## Computed values for crystals that contain tungsten: density and density of states near the Fermi level

The table below lists the calculated density and density of states near the Fermi level of 14 crystals that contain tungsten, obtained with LDA in GPAW.

| crystal | density (g/cm³) | DOS within 0.2 eV of the Fermi level (states/eV per atom) |
|---|---|---|
| RuW (P4/mmm) | 16.629 | 0.9 |
| TaCo6W (P-6m2) | 13.478 | 0.9 |
| ZrV2W3 (Cmmm) | 13.660 | 0.9 |
| WN (zinc blende) | 13.667 | 0.9 |
| RuW (WC type) | 16.652 | 0.8 |
| W6Si2Ge (P-62m) | 15.739 | 0.6 |
| W2N (I4_1/amd) | 18.156 | 0.6 |
| WSi (Cmmm) | 12.577 | 0.6 |
| NbW (CsCl type) | 14.289 | 0.5 |
| NbWMo2 (P2/m) | 12.533 | 0.5 |
| TiAlWC (P6_3mc) | 8.737 | 0.4 |
| TaWS4 (P-6m2) | 7.729 | 0.4 |
| TaNbWP3 (P3m1) | 10.294 | 0.4 |
| NbWO4 (I-4m2) | 8.787 | 0.2 |

Of all entries, W2N shows the highest density, 18.156 g/cm³, and TaWS4 the lowest, 7.729 g/cm³. Broadly, crystals with a higher density also tend to have a higher density of states near the Fermi level. Still, there are departures from the trend, such as W2N and TaCo6W. Here W2N has the higher density, at 18.156 g/cm³ against 13.478 g/cm³, while its density of states near the Fermi level is lower, at 0.6 states/eV per atom against 0.9 states/eV per atom. Of the crystals in the table, 3 contain tantalum. Their mean density is 10.500 g/cm³, against 13.766 g/cm³ for the others.